I calculated the change in volume per atom, distance to the site's neighbours and density of states near the Fermi level of 6 point defects in crystals that contain rhodium with r2SCAN, using GPAW 26.7.0, and the values are collected in the table below.

| crystal | crystal structure | defect | change in volume (%) | mean distance to neighbours (Å) | DOS within 0.4 eV of the Fermi level (states/eV per atom) |
|---|---|---|---|---|---|
| Li8AlGa3Rh4 | P-43m | Hg-doped, cell of 32 atoms | 2.2 | 2.696 | 0.315 |
| LaRh3B | Pm-3m | 25% Al | 5.5 | 2.348 | 0.646 |
| TiRh2W | P4/mmm | 25% Mo | -0.2 | 2.764 | 0.825 |
| RhRu | P-3m1 | 25% Pt | 1.5 | 2.760 | 1.186 |
| Li2GaRh | F-43m | Au-doped, cell of 32 atoms | 1.8 | 2.662 | 0.335 |
| LaRhGe3 | I4mm | 16.7% Sb | 5.1 | 2.560 | 0.315 |

There is a loose tendency for crystals with a larger change in volume per atom to have a smaller distance to the site's neighbours. I'd point out Hg-doped Li8AlGa3Rh4 and Au-doped Li2GaRh as a counterexample. Hg-doped Li8AlGa3Rh4 has a change in volume per atom of 2.2 % and Au-doped Li2GaRh one of 1.8 %, while their distances to the site's neighbours are 2.696 Å and 2.662 Å, so the distance to the site's neighbours of Hg-doped Li8AlGa3Rh4 is larger. I get the largest distance to the site's neighbours for TiRh2W with 25% Mo (2.764 Å) and the smallest distance to the site's neighbours for LaRh3B with 25% Al (2.348 Å).